Results for crystals that contain tin: elastic constant C33 and Debye temperature

This page collects calculated elastic constant C33 and Debye temperature for 15 crystals that contain tin. The calculations used PBE as implemented in the unnamed code.

| crystal | structure | C33 (GPa) | elastic Debye temperature (K) |
|---|---|---|---|
| SiGe3Sn2N8 | R-3m | 445.98 | 657 |
| HfAl2SnO6 | P4/mmm | 312.28 | 610 |
| CaSn2PbO6 | P4/mmm | 274.65 | 468 |
| KLaSn2O6 | P4/mmm | 271.44 | 505 |
| Zn2GeSnO6 | R3 | 262.59 | 538 |
| WSn2 | P6_422 | 243.86 | 290 |
| SnO2 | I4_1/amd | 188.71 | 399 |
| AuPtSn2 | P-3m1 | 159.44 | 176 |
| NbSn3S8 | R-3m | 87.43 | 254 |
| Sn2SeS | R-3m | 75.86 | 260 |
| ZrSn3S8 | R-3m | 74.80 | 271 |
| Hg2SnF6 | P-31m | 46.95 | 177 |
| GeSnTeSe | R3m | 34.50 | 205 |
| RbKSn2O3 | R-3m | 32.69 | 246 |
| SnSe2 | I-42d | 21.24 | 119 |

The Debye temperature and the elastic constant C33 tend to rise together: where the Debye temperature is higher, the elastic constant C33 is usually higher. An exception appears with ZrSn3S8, whose Debye temperature of 271 K exceeds that of AuPtSn2 (176 K). Its elastic constant C33, 74.80 GPa, is nevertheless lower than that of AuPtSn2, 159.44 GPa. The same happens for Zn2GeSnO6 compared with CaSn2PbO6. With 538 K against 468 K, Zn2GeSnO6 has the higher Debye temperature of the two, while its elastic constant C33 (262.59 GPa) is lower than that of CaSn2PbO6 (274.65 GPa). Averaged over the 6 crystals that contain oxygen, the Debye temperature is 461 K. For the rest it is 268 K.